# Crystals that contain sulfur: effective electron mass and density

The table lists the effective electron mass and density of 17 crystals that contain sulfur, calculated with LAK in VASP 6.6.1. The column for mean atomic mass is derived from the formula, not from the calculations.

| crystal | structure | electron mass (mₑ) | mean atomic mass (u) | density (g/cm³) |
|---|---|---|---|---|
| CsS3F | R3m | 3.87 | 49.6 | 2.31 |
| Li3VS4 | P-43m | 2.27 | 25.0 | 1.61 |
| LiTaCu2S4 | P-42m | 1.08 | 55.4 | 3.92 |
| Na3SbS4 | I-43m | 0.92 | 39.9 | 2.82 |
| KScTeS | R3m | 0.74 | 60.9 | 3.60 |
| K5PS4Cl2 | Amm2 | 0.55 | 35.5 | 1.95 |
| LiAgB2S4 | I-4 | 0.47 | 33.1 | 3.44 |
| CsLuS2 | R-3m | 0.46 | 93.0 | 5.40 |
| SrS | rock salt | 0.44 | 59.8 | 3.54 |
| Sr4Se3S | Pm-3m | 0.42 | 77.4 | 4.18 |
| LiAlS2 | R3m | 0.31 | 24.5 | 2.05 |
| GaCuS2 | P3m1 | 0.27 | 49.3 | 4.63 |
| ZnPbS2 | R-3m | 0.24 | 84.2 | 6.35 |
| MgZn2SeS2 | P3m1 | 0.22 | 49.7 | 3.71 |
| Zn5TeSeS3 | Imm2 | 0.18 | 63.0 | 4.59 |
| AlAuS2 | P-3m1 | 0.16 | 72.0 | 6.46 |
| Zn2Hg2SeS3 | P3m1 | 0.11 | 88.4 | 5.95 |

Across the table, the density spans from 1.61 g/cm³ for Li3VS4 up to 6.46 g/cm³ for AlAuS2. In most cases, the crystals with the higher density also have the higher mean atomic mass.

The tendency does not hold for GaCuS2 and KScTeS. Although GaCuS2 has a higher density, 4.63 g/cm³ compared with 3.60 g/cm³, its mean atomic mass of 49.3 u is lower than the 60.9 u of KScTeS. Although KScTeS has heavier atoms than GaCuS2, its density is lower. The reason is the volume per atom, which is 28.14 Å³ for KScTeS and 17.69 Å³ for GaCuS2. Density is mean atomic mass over this volume, so the larger volume outweighs the heavier atoms. The comparison of AlAuS2 with CsLuS2 also departs from the tendency. The density is 6.46 g/cm³ for AlAuS2 and 5.40 g/cm³ for CsLuS2, so it is higher for AlAuS2. The mean atomic mass of AlAuS2, 72.0 u, is nonetheless lower than the 93.0 u obtained for CsLuS2. The comparison of CsLuS2 and AlAuS2 shows that atomic mass alone does not set the density. CsLuS2 has the heavier atoms but also the larger volume per atom, at 28.61 Å³ against 18.51 Å³. Since density is mean atomic mass over volume per atom, the difference in volume decides the outcome. Averaged over the 4 crystals that contain zinc, the density is 5.15 g/cm³, against 3.53 g/cm³ for the rest.